## Density, formation energy and volume per atom of crystals of space group C2/m

For 16 crystals of space group C2/m, the density, formation energy and volume per atom given here were computed at the PBE level using CP2K 2026.2.

```
crystal    density (g/cm³)  formation energy (eV/atom)  volume per atom (Å³)
Si3Ge                  3.1                      0.0202                  21.2
Rb4PdPtC4              4.2                     −0.0403                  27.5
Al3Ni                  4.1                     −0.2206                  14.2
InCu7O4                5.8                     −0.3849                  15.0
NbMo2Se4               7.4                     −0.4904                  19.4
Al3Pt                  7.3                     −0.4935                  15.6
ZrTiSi4                4.4                     −0.5854                  15.7
Al4RuOs                7.9                     −0.6032                  14.0
TaNb4C5                9.1                     −0.6354                  11.2
MgCdSe2O8              4.2                     −0.9789                  14.1
Ta2Nb4N3              10.6                     −1.0017                  13.5
Ta2Nb5N7              10.2                     −1.0624                  10.8
ZrHf2SnS8              4.8                     −1.2570                  23.8
WMoO6                  5.7                     −2.0138                  13.6
YGaO3                  5.3                     −2.5615                  13.0
Al2O3                  3.5                     −2.9910                   9.6
```

Among the crystals listed, Rb4PdPtC4 has the largest volume per atom, at 27.5 Å³, while Al2O3 has the smallest, at 9.6 Å³. The volumes per atom and formation energies broadly follow each other: where the volume per atom is larger, the formation energy is mostly higher too.

A case that does not fit is the comparison of ZrHf2SnS8 (volume per atom 23.8 Å³, formation energy −1.2570 eV/atom) with Al3Ni (volume per atom 14.2 Å³, formation energy −0.2206 eV/atom), where the larger volume per atom is accompanied by a lower formation energy. A further exception is WMoO6 compared with TaNb4C5: the volume per atom of WMoO6 is larger (13.6 Å³ against 11.2 Å³), yet its formation energy is lower (−2.0138 eV/atom against −0.6354 eV/atom). A mean volume per atom of 11.8 Å³ is found for the 3 crystals that contain tantalum, against 16.7 Å³ for all other entries. Volumes calculated with PBE are usually slightly larger than measured, which makes the densities slightly too low.